Crystals that contain hafnium: density and volume per atom

The values in the following table are the density and volume per atom of 17 crystals that contain hafnium. I obtained them from PBE calculations carried out in VASP. The mean atomic mass in the table is not a result of the calculations. It follows directly from the formula.

```
crystal              mean atomic mass (u)  density (g/cm³)  volume per atom (Å³)
HfSiO4 (I4_1/a)                        45             7.58                 9.875
HfWO4 (P4/mmm)                         71            11.26                10.479
Hf3TaC4 (P4/mmm)                       96            13.04                12.166
HfTaO4 (P2_1/c)                        71             9.46                12.390
HfWC2 (P3m1)                           97            11.36                14.125
ZrHf2Pb3O9 (P-3m1)                     81             9.30                14.450
BaHf2PbO6 (Amm2)                       80             9.02                14.666
Ba3Zr2HfO9 (Cmmm)                      61             6.73                15.077
HfTiS2O2 (Cmmm)                        54             5.70                15.662
Hf5P3CN (Cm)                          101            10.59                15.855
Hf4Ni4Si3Ge (P-43m)                    92             9.40                16.277
Zr3Hf5Si8 (C2)                         87             8.33                17.320
ZrHfGe2 (Pmmn)                        104             8.98                19.179
Mg14HfSn (Amm2)                        40             2.93                22.564
HfSiO4 (P6_3mc)                        45             3.21                23.347
YZr2Hf (Pmm2)                         112             7.49                24.924
HfTi2SnO8 (P3m1)                       43             2.64                27.303
```

No crystal here exceeds the volume per atom of HfTi2SnO8, which is 27.303 Å³, and none falls below that of HfSiO4 (I4_1/a), which is 9.875 Å³. I see a general tendency for the density to be lower in crystals whose volume per atom is larger. The tendency does not hold for Hf5P3CN and HfSiO4 (I4_1/a): with 15.855 Å³ the volume per atom of Hf5P3CN is larger than the 9.875 Å³ of HfSiO4 (I4_1/a), while the density of Hf5P3CN, 10.59 g/cm³, is higher than that of HfSiO4 (I4_1/a), 7.58 g/cm³. The greater density of Hf5P3CN comes from its heavier atoms. Their mean mass is 101 u, compared with 45 u for HfSiO4 (I4_1/a), and this outweighs the larger volume per atom. Some of these crystals exist only on paper, and calculations like these do not show whether all of them can be made.